# Maximum zone-centre phonon frequency without LO shift and formation energy of crystals of space group Imm2

The following table gives maximum zone-centre phonon frequency without LO shift and formation energy for 7 crystals of space group Imm2, as calculated by SIESTA 5.4.2 at the PBE+D3(BJ) level. Mean atomic masses are obtained from the formulas and are independent of the calculations.

```
crystal      max. phonon at Γ, no LO shift (cm⁻¹)  formation energy (eV/atom)  mean atomic mass (u)
MgZn6O7                                       598                       -1.63                 37.76
AlGa2P2N                                      532                       -0.49                 40.40
Mg7Se6S                                       366                       -1.28                 48.29
Li2Bi2SO3                                     436                       -1.23                 63.99
Ag2Bi2SO3                                     380                       -0.59                 89.22
AlGa2In2Sb5                                   311                       -0.08                100.49
Hg7Se6S                                       264                       -0.26                136.43
```

Crystals with a higher mean atomic mass tend to have a lower maximum zone-centre phonon frequency without LO shift. The tendency does not hold for Li2Bi2SO3 compared with Mg7Se6S. Although Li2Bi2SO3 has the higher mean atomic mass (63.99 u, against 48.29 u for Mg7Se6S), its maximum zone-centre phonon frequency without LO shift of 436 cm⁻¹ is higher than the 366 cm⁻¹ of Mg7Se6S. The largest value of maximum zone-centre phonon frequency without LO shift belongs to MgZn6O7 (598 cm⁻¹), the smallest to Hg7Se6S (264 cm⁻¹). Mean maximum zone-centre phonon frequency without LO shift: 362 cm⁻¹ for the 4 crystals that contain sulfur, 480 cm⁻¹ for the rest.